Maximum shift of a host atom, defect formation energy and outward shift of the neighbours across indium vacancies

The table lists the maximum shift of a host atom, defect formation energy and outward shift of the neighbours of 13 indium vacancies, all calculated with SevenNet-l3i5+D3(BJ) in SevenNet 0.13.0.

| crystal | crystal structure | defect | max. shift of a host atom (Å) | defect formation energy (eV) | mean outward shift of neighbours (Å) |
|---|---|---|---|---|---|
| GaIn3Te2Se2 | P3m1 | In vacancy (site 1 of 3), cell of 31 atoms | 1.35 | 1.73 | −0.755 |
| In2SeS | Cm | In vacancy (site 1 of 6), cell of 35 atoms | 1.50 | 2.21 | −0.429 |
| GaInSbAs | R3m | In vacancy, cell of 27 atoms | 0.40 | 1.56 | −0.392 |
| InAs | zinc blende | In vacancy, cell of 31 atoms | 0.38 | 1.18 | −0.384 |
| In3As2P | P3m1 | In vacancy (next to 1 As and 3 P), cell of 23 atoms | 0.38 | 2.49 | −0.251 |
| InP | zinc blende | In vacancy, cell of 31 atoms | 0.22 | 2.59 | −0.223 |
| AlInCu2O4 | P-3m1 | In vacancy, cell of 31 atoms | 0.18 | 5.26 | 0.042 |
| GaInCu2O4 | Pmma | In vacancy, cell of 31 atoms | 0.09 | 5.63 | 0.046 |
| GaIn3Se2S2 | R3m | In vacancy (next to 1 Ga and 3 S), cell of 31 atoms | 1.37 | 3.06 | 0.047 |
| AlInO3 | R3c | In vacancy, cell of 39 atoms | 0.14 | 7.81 | 0.128 |
| AlGaIn2O6 | Cm | In vacancy (6-fold site), cell of 29 atoms | 0.37 | 6.90 | 0.132 |
| AlIn5N6 | P3m1 | In vacancy (site 2 of 5), cell of 35 atoms | 0.24 | 6.75 | 0.146 |
| InHO2 | Pmn2_1 | In vacancy, cell of 31 atoms | 0.43 | 9.25 | 0.159 |

Crystals with a larger outward shift of the neighbours tend to have a higher defect formation energy as well. Compare the In vacancy in InAs with the In vacancy in GaIn3Te2Se2: the outward shift of the neighbours of the In vacancy in InAs, −0.384 Å, exceeds that of the In vacancy in GaIn3Te2Se2, −0.755 Å, yet the defect formation energy of the In vacancy in InAs, 1.18 eV, is lower than the 1.73 eV of the In vacancy in GaIn3Te2Se2. Of the crystals in the table, 5 contain oxygen. Their mean defect formation energy is 6.97 eV, against 2.70 eV for the remainder.

The defect energies refer to neutral defects, with atoms exchanged with the pure elements.